## Calculated volume per atom, formation energy and transverse speed of sound of crystals of space group P2/m

This table summarizes calculated values of volume per atom, formation energy and transverse speed of sound for 8 crystals of space group P2/m. Each value comes from PET-OMAD-S, as implemented in UPET.

```
crystal,volume per atom (Å³),formation energy (eV/atom),transverse speed of sound (km/s)
Sc2AlGaN4,10.007,-1.388,4.98
Al6Cu2Ag,16.916,0.049,2.90
Cu3PtSn4,18.775,-0.203,1.94
Ag3PdSn4,21.722,-0.126,1.36
Au3PtSn4,21.725,-0.295,1.54
Ag3PtSn4,21.824,-0.141,1.49
Ag3AuSn4,22.492,-0.051,1.38
GePb3,27.934,0.115,0.87
```

In most cases, a crystal with a higher transverse speed of sound than another has a smaller volume per atom. Among the departures from this tendency is Ag3PtSn4. Its transverse speed of sound of 1.49 km/s exceeds the 1.36 km/s of Ag3PdSn4, whereas its volume per atom (21.824 Å³) is larger than the 21.722 Å³ found for Ag3PdSn4. Moving one element down its group does not shift the transverse speed of sound in a single direction, as the series Cu3PtSn4 1.94 km/s, Ag3PtSn4 1.49 km/s, Au3PtSn4 1.54 km/s shows.